**Calculated minimum direct gaps for crystals of two elements**

This table holds calculated values of the minimum direct gaps for 12 crystals of two elements. The calculations were done in VASP at the PBEsol level. We take the crystal structures as relaxed earlier with PBE. We should keep in mind that the mean atomic mass comes from the formula alone, not from the calculations.

| crystal | minimum direct gap (eV) | mean atomic mass (u) |
|---|---|---|
| BeF2 (P3_121) | 8.3 | 15.67 |
| Al2O3 (C2/m) | 4.5 | 20.39 |
| AlN (wurtzite) | 4.0 | 20.49 |
| MgF2 (Pa-3) | 6.5 | 20.77 |
| MgF2 (Imma) | 6.5 | 20.77 |
| Si11Ge (Cm) | 0.9 | 31.80 |
| GeO2 (P3_221) | 3.1 | 34.88 |
| MnO (NiAs type) | 0.8 | 35.47 |
| WO3 (P-42_1m) | 1.2 | 57.96 |
| B2Te5 (I4/m) | 1.1 | 94.23 |
| ZnTe (wurtzite) | 1.0 | 96.49 |
| PbS (rock salt) | 0.4 | 119.63 |

Crystals with a larger minimum direct gap mostly have a lower mean atomic mass, although this is a tendency rather than a strict rule. An exception appears with WO3 and Si11Ge. The mean atomic mass of WO3 is higher (57.96 u, against 31.80 u for Si11Ge), even though WO3 has the larger minimum direct gap (1.2 eV, against 0.9 eV). BeF2 has the largest minimum direct gap of the table, 8.3 eV. At the other end is PbS, with 0.4 eV. The 3 crystals that contain fluorine have a mean minimum direct gap of 7.1 eV, while the others have a mean of 1.9 eV.